### Mean nearest-neighbour distance and density of crystals that contain aluminium

For 14 crystals that contain aluminium, the mean nearest-neighbour distance and density were computed at the PET-OMat-S+D3(BJ) level with UPET 0.3.1. The results are collected in the table. Unlike the other values, the mean atomic mass follows from the chemical formula.

```
crystal,structure,mean atomic mass (u),mean nearest-neighbour distance (Å),density (g/cm³)
Al2O3,R-3,20.39,1.8524,3.752
ScAl3N4,Cm,22.74,1.9137,3.344
YAl5N6,P3m1,25.65,1.9185,3.707
AlP,wurtzite,28.98,2.3590,2.374
YAl2GaN4,P3m1,33.58,1.9467,4.493
GaAlP2,P3m1,39.66,2.3575,3.255
AlIn2N3,R3,49.77,1.9961,6.000
AlInP2,P3m1,50.94,2.4051,3.716
AlGa3As2P2,Amm2,55.99,2.3909,4.327
Al2AgAuS4,P222_1,60.88,2.3081,4.892
AlIn4P5,R3m,64.11,2.4864,4.360
Ga3AlAs4,Amm2,66.98,2.4570,4.856
AlGaIn3As3N2,Cm,69.39,2.1936,5.719
AlIn3As3P,R3m,78.40,2.5375,4.954
```

Crystals with a higher mean atomic mass tend to have a larger mean nearest-neighbour distance as well. This tendency is not followed by AlGaIn3As3N2 and AlInP2. Although AlGaIn3As3N2 has the higher mean atomic mass (69.39 u against 50.94 u), its mean nearest-neighbour distance is smaller (2.1936 Å against 2.4051 Å).